Calculated mean nearest-neighbour distances for crystals of space group P4/mmm

This table covers 15 crystals of space group P4/mmm. It gives their mean nearest-neighbour distances, calculated with MACE-MPA-0. The program was MACE 0.3.16. Mean atomic mass comes from the chemical formula alone, not from the calculations.

| crystal | mean atomic mass (u) | mean nearest-neighbour distance (Å) |
|---|---|---|
| Pt3Ru | 171.6 | 2.730 |
| Hf2VRh | 127.7 | 2.842 |
| GaAgTeSe | 96.0 | 2.843 |
| InAs | 94.9 | 2.895 |
| Cd2AsH | 75.2 | 2.389 |
| NbCo6Mo | 67.8 | 2.551 |
| Fe2CoNi4Pd | 64.0 | 2.511 |
| CoCu3 | 62.4 | 2.518 |
| MnFe3 | 55.6 | 2.456 |
| Al2Rh | 52.3 | 2.544 |
| Nd2VZnO6 | 50.1 | 2.073 |
| La2MnAlO6 | 45.6 | 2.075 |
| Ba2SrTi3O9 | 43.3 | 2.155 |
| ScGaN2 | 35.7 | 2.211 |
| V2CN | 32.0 | 2.065 |

The mean nearest-neighbour distance ranges from 2.065 Å for V2CN to 2.895 Å for InAs. The mean nearest-neighbour distance and the mean atomic mass tend to rise together. A larger mean nearest-neighbour distance usually comes with a higher mean atomic mass. An exception: Al2Rh has a larger mean nearest-neighbour distance than Cd2AsH (2.544 Å against 2.389 Å). Its mean atomic mass is lower all the same (52.3 u against 75.2 u). InAs and Pt3Ru form a further exception. With 2.895 Å, InAs has a larger mean nearest-neighbour distance than Pt3Ru with 2.730 Å. But the mean atomic mass of InAs is lower: 94.9 u for InAs, 171.6 u for Pt3Ru.